Calculated density of states near the Fermi level and defect formation energy of 11 hydrogen interstitials are given below. Method: PBE. Program: SIESTA.

```json
[
  {"crystal": "FeNi3", "crystal structure": "Cu3Au type", "defect": "H interstitial, cell of 33 atoms", "DOS within 0.4 eV of the Fermi level (states/eV per atom)": 0.79, "defect formation energy (eV)": 0.0},
  {"crystal": "Hg4Pt", "crystal structure": "Im-3m", "defect": "H interstitial, cell of 26 atoms", "DOS within 0.4 eV of the Fermi level (states/eV per atom)": 0.20, "defect formation energy (eV)": 0.6},
  {"crystal": "IrO2", "crystal structure": "P4_2/mnm", "defect": "H interstitial, cell of 25 atoms", "DOS within 0.4 eV of the Fermi level (states/eV per atom)": 0.46, "defect formation energy (eV)": 0.1},
  {"crystal": "RuSi", "crystal structure": "CsCl type", "defect": "H interstitial, cell of 33 atoms", "DOS within 0.4 eV of the Fermi level (states/eV per atom)": 0.19, "defect formation energy (eV)": 1.7},
  {"crystal": "TaGe2", "crystal structure": "P6_222", "defect": "H interstitial, cell of 28 atoms", "DOS within 0.4 eV of the Fermi level (states/eV per atom)": 0.32, "defect formation energy (eV)": 0.8},
  {"crystal": "Ti6GaBSb", "crystal structure": "P-6", "defect": "H interstitial, cell of 28 atoms", "DOS within 0.4 eV of the Fermi level (states/eV per atom)": 0.70, "defect formation energy (eV)": -0.8},
  {"crystal": "ScCo2", "crystal structure": "cubic Laves", "defect": "H interstitial, cell of 25 atoms", "DOS within 0.4 eV of the Fermi level (states/eV per atom)": 1.15, "defect formation energy (eV)": 0.0},
  {"crystal": "LiGa3", "crystal structure": "R-3m", "defect": "H interstitial, −1.6% biaxial strain in the (111) plane, cell of 37 atoms", "DOS within 0.4 eV of the Fermi level (states/eV per atom)": 0.33, "defect formation energy (eV)": 0.7},
  {"crystal": "NbCrN", "crystal structure": "P4/nmm", "defect": "H interstitial, cell of 25 atoms", "DOS within 0.4 eV of the Fermi level (states/eV per atom)": 0.41, "defect formation energy (eV)": 0.3},
  {"crystal": "Al3CuAg2", "crystal structure": "P3m1", "defect": "H interstitial, cell of 25 atoms", "DOS within 0.4 eV of the Fermi level (states/eV per atom)": 0.29, "defect formation energy (eV)": 0.7},
  {"crystal": "LiHg", "crystal structure": "CsCl type", "defect": "H interstitial, cell of 33 atoms", "DOS within 0.4 eV of the Fermi level (states/eV per atom)": 0.29, "defect formation energy (eV)": 0.6}
]
```

Crystals with a higher density of states near the Fermi level mostly have a lower defect formation energy. One exception: the H interstitial in TaGe2, with density of states near the Fermi level 0.32 states/eV per atom, has a defect formation energy of 0.8 eV, while the H interstitial in Hg4Pt, with density of states near the Fermi level 0.20 states/eV per atom, has 0.6 eV. So the H interstitial in TaGe2 has the higher density of states near the Fermi level but its defect formation energy is higher. Neutral defects only. The reference for exchanged atoms is the pure elements.